**Table of Poisson's ratio, shear modulus, minimum optical phonon frequency and Debye temperature for crystals that contain silver**

For 14 crystals that contain silver I give here the Poisson's ratio, shear modulus, minimum optical phonon frequency and Debye temperature. The values come from my own calculations with PBEsol, run in the unnamed plane-wave code.

| crystal | Poisson's ratio | shear modulus (GPa) | min. optical phonon at Γ (cm⁻¹) | elastic Debye temperature (K) |
|---|---|---|---|---|
| Ag2SnTe3 (Cmc2_1) | 0.3689 | 12.8 | 19.8 | 152.0 |
| MgAg2SnSe4 (I-42m) | 0.3861 | 12.7 | 30.2 | 175.4 |
| Ag2SnSeS2 (Cmc2_1) | 0.3898 | 13.5 | 25.3 | 183.8 |
| Ag2SiSe3 (Cmc2_1) | 0.3738 | 14.7 | 23.5 | 189.7 |
| AlCd2AgSe4 (I-42m) | 0.3641 | 16.8 | 33.0 | 200.0 |
| Ag5Sn (C2) | 0.3811 | 27.9 | 69.7 | 212.0 |
| ZnGaAgSe3 (Cm) | 0.3416 | 21.7 | 34.8 | 229.1 |
| Ag2AuPd (P-6m2) | 0.3731 | 42.0 | 44.7 | 235.9 |
| TiZnCuAgS4 (I-4) | 0.4054 | 16.2 | 53.2 | 241.2 |
| Y3Zn2Ag (P4/mmm) | 0.2912 | 33.6 | 75.7 | 272.7 |
| NiAg3 (P-6m2) | 0.3515 | 44.9 | 52.9 | 280.2 |
| TiCu2Ag (I-4m2) | 0.3647 | 43.8 | 143.4 | 317.6 |
| TiGa2Ag (P-6m2) | 0.2842 | 57.2 | 79.8 | 359.9 |
| AgPtW3Mo3 (Pmmm) | 0.3141 | 119.6 | 111.3 | 373.1 |

I see a general tendency for the shear modulus to be higher in crystals whose Debye temperature is higher. Compare TiZnCuAgS4 and Ag5Sn. Although the Debye temperature of TiZnCuAgS4 (241.2 K) is higher than that of Ag5Sn (212.0 K), the shear modulus of TiZnCuAgS4 (16.2 GPa) is lower than that of Ag5Sn (27.9 GPa). No crystal here exceeds the shear modulus of AgPtW3Mo3, which is 119.6 GPa, and none falls below that of MgAg2SnSe4, which is 12.7 GPa.